### Exercise: Young's modulus, Poisson's ratio, density and lattice parameter a for a set of crystals of space group Im-3m

Consider the following 10 crystals of space group Im-3m. Their Young's modulus, Poisson's ratio, density and lattice parameter a were calculated using the unnamed plane-wave code at the PBE level, and the results are given in the table.

```
crystal   Young's modulus (GPa)  Poisson's ratio  density (g/cm³)   a (Å)
Li4MgHg3                   41.7             0.28            7.347  6.6612
Li4Mg3Bi                   46.2             0.23            3.138  6.8945
La4Mg3Zn                   53.9             0.25            4.809  7.8254
La4MgZn3                   59.2             0.27            5.822  7.6212
Sc4Al3Cu                  105.9             0.28            3.534  6.7300
AlRu4Ge3                  208.7             0.34            9.777  6.0414
Al3GaCo4                  256.1             0.26            6.866  5.7174
Al4CoRu3                  268.8             0.27            7.422  5.9471
Al3Ru4Ge                  274.4             0.28            8.545  6.0075
Al4Co3Ru                  302.4             0.23            6.586  5.7944
```

Crystals with a larger lattice parameter a tend, on the whole, to have a lower Young's modulus. Compare La4MgZn3 with Li4MgHg3. The lattice parameter a of La4MgZn3 is larger (7.6212 Å against 6.6612 Å), while its Young's modulus is higher (59.2 GPa against 41.7 GPa). The highest Young's modulus in the table belongs to Al4Co3Ru, at 302.4 GPa, and the lowest to Li4MgHg3, at 41.7 GPa. Taking the 4 crystals that contain magnesium on their own, we find a mean Young's modulus of 50.2 GPa. For the remainder the mean is 236.1 GPa.